Maximum atomic spin moment and work function of films with (11-20) faces

The table below lists maximum atomic spin moment and work function for 8 films with (11-20) faces, calculated with PBEsol in GPAW 26.7.0. Geometries come from an earlier relaxation with PBE.

| crystal | crystal structure | film | max. spin moment of an atom (μB) | work function (eV) |
|---|---|---|---|---|
| MnTe(11-20) | NiAs type | 4.2 Å | 4.02 | 4.75 |
| FeCo(11-20) | WC type | 8.7 Å | 2.90 | 4.21 |
| CoRh(11-20) | WC type | 9.3 Å | 2.06 | 4.59 |
| CoPt(11-20) | R-3m | 5.4 Å | 2.04 | 4.99 |
| MgFeB4(11-20) | P6/mmm | 9.0 Å | 1.86 | 4.32 |
| CoCu(11-20) | WC type | 6.2 Å | 1.85 | 4.00 |
| AlCo(11-20) | R-3m | 4.1 Å | 1.24 | 4.16 |
| Ta5V2N7(11-20) | – | 10 Å, V at the surface | 1.16 | 4.15 |

Values of maximum atomic spin moment range from 1.16 μB for Ta5V2N7(11-20) to 4.02 μB for MnTe(11-20). The table shows a tendency for work function to be larger where maximum atomic spin moment is larger. FeCo(11-20) and CoPt(11-20) run against this tendency. FeCo(11-20) has the larger maximum atomic spin moment, 2.90 μB against 2.04 μB, yet its work function is smaller: 4.21 eV against 4.99 eV.